# The electron affinity and minimum direct gap of films with (11-20) faces

Calculations with HSE03 in VASP gave the electron affinity and minimum direct gap of 9 films with (11-20) faces. The table below shows the results. Before the calculations, all structures were relaxed with PBE.

| crystal | crystal structure | film | electron affinity (eV) | minimum direct gap (eV) |
|---|---|---|---|---|
| In2AsP(11-20) | P3m1 | 4.3 Å | 3.36 | 2.4 |
| AlN(11-20) | wurtzite | 6.3 Å | 2.77 | 3.7 |
| GaInSb2(11-20) | P3m1 | 6.8 Å | 4.25 | 1.4 |
| ZnCdO2(11-20) | P3m1 | 6.9 Å | 4.66 | 2.0 |
| TiSiC2(11-20) | R3m | 4.8 Å | 3.82 | 0.6 |
| MgSnN2(11-20) | P3m1 | 8.6 Å | 4.75 | 0.9 |
| SiC(11-20) | P-6m2 | 6.2 Å | 4.26 | 1.4 |
| BeSe(11-20) | – | 11 Å, Se at the surface | 2.71 | 3.8 |
| CdZnS2(11-20) | R3m | 8.0 Å | 3.79 | 2.8 |

The table shows a tendency. The larger the minimum direct gap, the smaller the electron affinity, in most cases. The tendency does not hold for ZnCdO2(11-20) and TiSiC2(11-20). The minimum direct gap of ZnCdO2(11-20) is larger: 2.0 eV against 0.6 eV. But its electron affinity is larger: 4.66 eV against 3.82 eV. The smallest electron affinity is found for BeSe(11-20), with 2.71 eV. The largest is found for MgSnN2(11-20), with 4.75 eV.